### Volume per atom, formation energy and density of crystals of space group I-4m2 that contain tellurium

The 6 crystals of space group I-4m2 that contain tellurium in the table come with their volume per atom, formation energy and density. These are PBE results from Quantum ESPRESSO 7.5.

| crystal | volume per atom (Å³) | formation energy (eV/atom) | density (g/cm³) |
|---|---|---|---|
| Mg5Te2SeS2 | 28.0 | −1.141 | 3.09 |
| Zn5Te2SeS2 | 24.4 | −0.624 | 4.93 |
| Cd2HgTe2Se | 34.3 | −0.391 | 6.12 |
| MgHg2Te2Se | 34.0 | −0.390 | 6.18 |
| ZnHg2Te2Se | 32.3 | −0.256 | 6.86 |
| GaGeSbTe4 | 30.7 | −0.017 | 5.99 |

The volume per atom ranges from 24.4 Å³ for Zn5Te2SeS2 to 34.3 Å³ for Cd2HgTe2Se. Crystals with a larger volume per atom mostly have a higher density as well. The tendency does not hold for Cd2HgTe2Se compared with ZnHg2Te2Se. Cd2HgTe2Se has the larger volume per atom, 34.3 Å³ against 32.3 Å³. Its density of 6.12 g/cm³ is still lower than the 6.86 g/cm³ of ZnHg2Te2Se. To get density, divide the mean atomic mass by the volume per atom. The mass is in u and the volume in Å³. Multiplying by 1.6605 turns this into g/cm³. The 3 crystals that contain mercury have a mean volume per atom of 33.5 Å³. The others average 27.7 Å³.